We calculate the net spin moment per atom and degree of spin polarisation near the Fermi level of 10 crystals of three elements with PBE+rVV10L, using VASP, and collect the results in the table below. The crystal structures were relaxed with PBEsol before these calculations. The mean atomic mass is not a result of the calculations. It follows directly from the formula.

| crystal | structure | net moment per atom (μB) | mean atomic mass (u) | degree of spin polarisation (%) |
|---|---|---|---|---|
| TiVO4 | Cmmm | 0.17 | 27.1 | 99 |
| K3CoF6 | Fm-3m | 0.40 | 29.0 | 100 |
| CaRuO3 | cubic perovskite | 0.39 | 37.8 | 5 |
| BaCoO3 | P6_3/mmc | 0.20 | 48.9 | 95 |
| Mn2AlCu | Pmmm | 1.35 | 50.1 | 35 |
| SrRuS3 | Imma | 0.35 | 57.0 | 33 |
| CrFeGe | P-62m | 0.92 | 60.2 | 66 |
| Mn3Zn4Fe | P4/mmm | 1.31 | 60.3 | 35 |
| MnCo6Pt | P4/mmm | 1.27 | 75.5 | 22 |
| TaFeGe | P-62m | 0.05 | 103.1 | 4 |

K3CoF6 has the highest degree of spin polarisation near the Fermi level in the table, 100 %, and TaFeGe has the lowest, 4 %. As the mean atomic mass rises, the degree of spin polarisation near the Fermi level tends to fall. CrFeGe does not fit this tendency: its mean atomic mass is higher than that of CaRuO3 (60.2 u against 37.8 u), yet its degree of spin polarisation near the Fermi level is higher, 66 % against 5 %. Averaged over the 3 crystals that contain cobalt, the degree of spin polarisation near the Fermi level comes to 72 %. The other crystals give a mean of 40 %.